The data set covers 13 films with (110) faces. Their mean nearest-neighbour distance, minimum direct gap, ionisation energy and surface energy are computed values, from PBEsol calculations run in the unnamed plane-wave code.

```
crystal          crystal structure    film  mean nearest-neighbour distance (Å)  minimum direct gap (eV)  ionisation energy (eV)  surface energy (J/m²)
KF(110)                  rock salt  20.6 Å                                 2.61                     4.83                   5.641                  0.425
ThCl4(110)                I4_1/amd   9.0 Å                                 2.67                     3.75                   8.163                  0.288
ZnCN2(110)                   I-42d  12.4 Å                                 1.40                     3.50                   6.154                  0.369
ZnMoO4(110)                   P2/c   3.6 Å                                 1.78                     3.19                   7.629                  0.604
Bi2SeO6(110)                  Ccce  10.7 Å                                 1.90                     2.58                   6.599                  0.263
MgZnTe2(110)                 I-42d   6.7 Å                                 2.62                     2.01                   5.484                  0.362
GaP(110)               zinc blende   3.8 Å                                 2.28                     1.99                   5.588                  0.707
MgZn4O5(110)                I4/mmm   4.3 Å                                 2.11                     1.69                   5.040                  0.790
CdTe(110)              zinc blende   6.9 Å                                 2.77                     1.51                   5.252                  0.291
AlP(110)               zinc blende   9.7 Å                                 2.34                     1.23                   5.728                  1.002
CuBSe2(110)                  I-42d   7.4 Å                                 2.10                     1.08                   5.091                  0.351
AgCl(110)                rock salt  15.4 Å                                 2.66                     0.85                   5.528                  0.376
AlGaInSb2P(110)             C222_1  11.5 Å                                 2.56                     0.72                   4.431                  0.621
```

At 2.77 Å, the mean nearest-neighbour distance of CdTe(110) is the largest in the table, whereas that of ZnCN2(110), at 1.40 Å, is the smallest. Within this table, ionisation energy and mean nearest-neighbour distance show no clear relationship.